The following table summarizes the defect formation energy and density of states near the Fermi level of 10 platinum vacancies, as calculated with VASP at the PBEsol level.

```
crystal,crystal structure,defect,defect formation energy (eV),DOS within 0.4 eV of the Fermi level (states/eV per atom)
Pt2Ge,P-62m,"Pt vacancy (11-fold site), cell of 26 atoms",0.339,0.2
Ni3Pt3Sb2,P-4m2,"Pt vacancy (next to 6 Ni, 2 Pt and 4 Sb), cell of 31 atoms",0.442,0.8
Pt7Ir,Cmmm,"Pt vacancy (site 2 of 3), cell of 31 atoms",1.010,1.4
NiPtTe2,R3m,"Pt vacancy, cell of 27 atoms",1.071,0.5
Pt5Rh3,I4/mmm,"Pt vacancy (next to 8 Pt and 4 Rh), cell of 31 atoms",1.169,1.5
Pt7Sb,Fm-3m,"Pt vacancy (next to 12 Pt), cell of 31 atoms",1.252,1.0
Pt4Si3Ge,Pm,"Pt vacancy (site 3 of 4), cell of 31 atoms",1.652,0.3
PtSe2,CdI2 type,"Pt vacancy, cell of 26 atoms",2.159,0.3
YInPt,P-62m,"Pt vacancy (next to 3 In and 6 Y), cell of 26 atoms",2.689,0.6
Al6Pt3Ir,P3m1,"Pt vacancy (site 2 of 3), cell of 29 atoms",2.910,0.3
```

The lowest defect formation energy is obtained for the Pt vacancy in Pt2Ge, with 0.339 eV, and the highest for the Pt vacancy in Al6Pt3Ir, with 2.910 eV. No consistent trend linking the density of states near the Fermi level to the defect formation energy can be identified from the values listed. Neutral defects are assumed throughout, and the pure elements serve as the reservoir with which atoms are exchanged.